The mean nearest-neighbour distance, band gap and minimum optical phonon frequency of 9 crystals of space group I4/mmm that contain oxygen were calculated with PBEsol, using VASP, and are collected in the table.

| crystal | mean nearest-neighbour distance (Å) | band gap (eV) | min. optical phonon at Γ (cm⁻¹) |
|---|---|---|---|
| Ca2HfO4 | 2.0717 | 3.44 | -127 |
| Ca3SeO2 | 2.3743 | 2.08 | -119 |
| TiPb2O4 | 2.1170 | 1.27 | -111 |
| Ba2TiO4 | 2.2030 | 1.77 | -88 |
| Sr4Bi2O | 2.8576 | 0.79 | -52 |
| Na4I2O | 2.5599 | 2.29 | 51 |
| NaAgO | 2.1406 | 1.30 | 56 |
| Y2TeO2 | 2.4585 | 1.01 | 72 |
| Ba2NbO4 | 2.2111 | 0.00 | 90 |

The extremes of minimum optical phonon frequency are Ba2NbO4 with 90 cm⁻¹ and Ca2HfO4 with -127 cm⁻¹. Where the minimum optical phonon frequency is higher, the band gap is mostly smaller. The tendency does not hold for Na4I2O and TiPb2O4. Although Na4I2O has the higher minimum optical phonon frequency of the two (51 cm⁻¹, -111 cm⁻¹), its band gap of 2.29 eV is larger than the 1.27 eV of TiPb2O4. The tendency also fails for NaAgO and Sr4Bi2O. Although NaAgO has the higher minimum optical phonon frequency of the two (56 cm⁻¹, against -52 cm⁻¹ for Sr4Bi2O), its band gap is larger: 1.30 eV as opposed to 0.79 eV. Any negative number among the tabulated phonon frequencies represents an imaginary frequency. Hence the structure is not stable in this arrangement.